The data set covers 12 crystals that contain gallium. For each of them the table gives the density, minimum direct gap and volume per atom, calculated with MS2 in VASP.

| crystal | structure | density (g/cm³) | minimum direct gap (eV) | volume per atom (Å³) |
|---|---|---|---|---|
| GaAlP2 | P3m1 | 3.250 | 2.2 | 20.3 |
| AlGaAsP | R3m | 3.914 | 1.7 | 21.5 |
| AlGaSbP | Pmm2 | 4.259 | 0.6 | 24.3 |
| GaAlAs2 | P-4m2 | 4.508 | 1.6 | 22.7 |
| AlGaSbAs | Pmm2 | 4.729 | 0.7 | 25.8 |
| AlGa5P2N4 | Cm | 4.997 | 0.2 | 13.7 |
| Ga2SbP | P-4m2 | 5.043 | 0.4 | 24.1 |
| ScGaO3 | R3c | 5.054 | 4.1 | 10.7 |
| GaAs | zinc blende | 5.342 | 1.0 | 22.5 |
| GaN | zinc blende | 6.235 | 1.9 | 11.1 |
| Y2GaInN4 | I-4m2 | 6.677 | 1.9 | 13.0 |
| GaAgO2 | R-3m | 7.314 | 2.0 | 11.9 |

As a rule, the minimum direct gap is smaller where the volume per atom is larger, though not in every case. This does not hold for GaAlAs2 and AlGa5P2N4: GaAlAs2 has the larger volume per atom of the two, 22.7 Å³ against 13.7 Å³, and still the larger minimum direct gap, 1.6 eV against 0.2 eV. Averaged over the 3 crystals that contain antimony, the minimum direct gap is 0.6 eV. For the rest it is 1.8 eV. The minimum direct gap is largest for ScGaO3, at 4.1 eV, and smallest for AlGa5P2N4, at 0.2 eV.